Each row gives the density, transverse speed of sound, elastic constant C44 and shear modulus of one of 7 crystals of space group I-4, as calculated with PET-MAD-S 1.6+D3(BJ) in UPET 0.3.1.

\begin{tabular}{lrrrr}
\hline
crystal & density (g/cm³) & transverse speed of sound (km/s) & C44 (GPa) & shear modulus (GPa) \\
\hline
AlGa4P5 & 3.8 & 3.60 & 64.8 & 49.56 \\
ZnAlBS4 & 3.0 & 3.45 & 54.4 & 35.44 \\
AlGa4As5 & 5.0 & 2.85 & 53.1 & 40.92 \\
AlGa4Sb5 & 5.3 & 2.30 & 37.1 & 28.05 \\
TiSnS4 & 3.2 & 2.01 & 20.4 & 12.80 \\
GeSnTe4 & 5.6 & 1.46 & 19.8 & 11.78 \\
GaInAg2Se4 & 5.7 & 1.52 & 16.2 & 13.21 \\
\hline
\end{tabular}

The highest shear modulus in the table belongs to AlGa4P5 (49.56 GPa), the lowest to GeSnTe4 (11.78 GPa). Where the shear modulus is higher, the transverse speed of sound is mostly higher too. The tendency fails for AlGa4As5 and ZnAlBS4. Although AlGa4As5 has the higher shear modulus (40.92 GPa against 35.44 GPa), its transverse speed of sound is lower (2.85 km/s against 3.45 km/s). Shear modulus drops steadily down the group: AlGa4P5 49.56 GPa, AlGa4As5 40.92 GPa, AlGa4Sb5 28.05 GPa.